### Crystals that contain lutetium: bulk modulus and density

Below are the bulk modulus and density of 15 crystals that contain lutetium. The calculations used PET-OMAD-S as implemented in UPET. No calculation is needed for the mean atomic mass, since the formula determines it.

```
crystal        structure  mean atomic mass (u)  bulk modulus (GPa)  density (g/cm³)
Lu4Ag2AuRu          R-3m                   152                  96             12.3
Lu2In3Sn3           Pmm2                   131                  62              9.1
LuTiN2            P4/mmm                    63                 202              9.6
LuOs2Si2          I4/mmm                   122                 173             12.6
Na3Lu2YS6           C2/m                    58                  43              4.5
NaLuS2              R-3m                    66                  42              5.1
LuRh2        cubic Laves                   127                 170             12.6
LaLuV2O8           I-4m2                    45                  98              5.3
La3Lu4ScS12           Pm                    77                  58              5.6
Lu3ZrN4            Pm-3m                    84                 216             11.3
LuPd3         Cu3Au type                   124                 153             12.6
LaLu2ScS6         Pmn2_1                    73                  61              5.4
LuPd2Pb          Heusler                   149                 106             13.0
LuIn3         Cu3Au type                   130                  63              9.3
Lu2Sc2Si3          P-6m2                    75                  67              5.0
```

The bulk modulus is highest for Lu3ZrN4, at 216 GPa, and lowest for NaLuS2, at 42 GPa. The density and the bulk modulus tend to rise together: a higher density usually comes with a higher bulk modulus. The tendency does not hold for LuPd2Pb and Lu3ZrN4. Although LuPd2Pb has a higher density (13.0 g/cm³ against 11.3 g/cm³), its bulk modulus of 106 GPa is lower than the 216 GPa of Lu3ZrN4. The mean bulk modulus is 51 GPa among the 4 crystals that contain sulfur and 128 GPa among the rest.